# The maximum atomic spin moments of crystals that contain oxygen

In the table below are the maximum atomic spin moments of 8 crystals that contain oxygen. These values were not taken from elsewhere but calculated by us with PBE in GPAW 26.7.0 with local orbitals. We took the crystal structures as relaxed earlier with PBEsol. No calculation stands behind the mean atomic mass, which we obtained from the formula of each crystal.

| crystal | mean atomic mass (u) | max. spin moment of an atom (μB) |
|---|---|---|
| TaFePb2O6 (Fm-3m) | 74.7 | 3.85 |
| FeRuBi2O6 (R3) | 67.1 | 3.57 |
| TaFeSnPbO6 (F-43m) | 65.9 | 3.84 |
| BiFeO3 (R3m) | 62.6 | 2.53 |
| TaFeSn2O6 (Fm-3m) | 57.0 | 3.82 |
| NbMo3O8 (C222) | 42.4 | 1.71 |
| NbV3O8 (C222) | 31.1 | 1.28 |
| NbV3O8 (Cmmm) | 31.1 | 1.28 |

Taking the mean maximum atomic spin moment separately, we obtain 1.42 μB for the 3 crystals that contain niobium and 3.52 μB for all others. On the whole, crystals with a higher mean atomic mass also tend to have a larger maximum atomic spin moment, although the trend is not without exceptions. Against this trend, FeRuBi2O6 combines a higher mean atomic mass than TaFeSnPbO6 (67.1 u versus 65.9 u) with a maximum atomic spin moment that is smaller (3.57 μB versus 3.84 μB).